The following table collects the calculated maximum atomic spin moment and work function of 8 films that contain cobalt. The calculations were carried out in Quantum ESPRESSO at the PBE level.

| crystal | crystal structure | film | max. spin moment of an atom (μB) | work function (eV) |
|---|---|---|---|---|
| ZrCoH3(100) | Cmcm | 5.3 Å | 0.891 | 3.6 |
| BaCoNiAs2(100) | I-4m2 | 4.0 Å | 0.923 | 4.2 |
| CoCu3Ag(010) | Imm2 | 5.5 Å | 1.935 | 4.5 |
| CoPd(11-20) | R-3m | 8.0 Å | 2.107 | 4.6 |
| FeCo4(110) | I4/mmm | 7.1 Å | 2.922 | 4.6 |
| FeCo2Ge(110) | Heusler | 4.1 Å | 2.888 | 4.6 |
| LiCoO2(110) | P4/mmm | 8.3 Å | 2.192 | 4.6 |
| Fe2CoNi3(100) | C2 | 8.1 Å | 2.861 | 4.9 |

Of all crystals listed, Fe2CoNi3(100) has the largest work function (4.9 eV) and ZrCoH3(100) the smallest (3.6 eV). A larger maximum atomic spin moment goes, as a rule, with a larger work function. An exception is FeCo4(110) compared with Fe2CoNi3(100). Although FeCo4(110) has the larger maximum atomic spin moment, 2.922 μB against 2.861 μB, its work function of 4.6 eV is smaller than the 4.9 eV of Fe2CoNi3(100). Of the crystals listed, 3 contain iron. Their mean work function is 4.7 eV, while that of the others is 4.3 eV.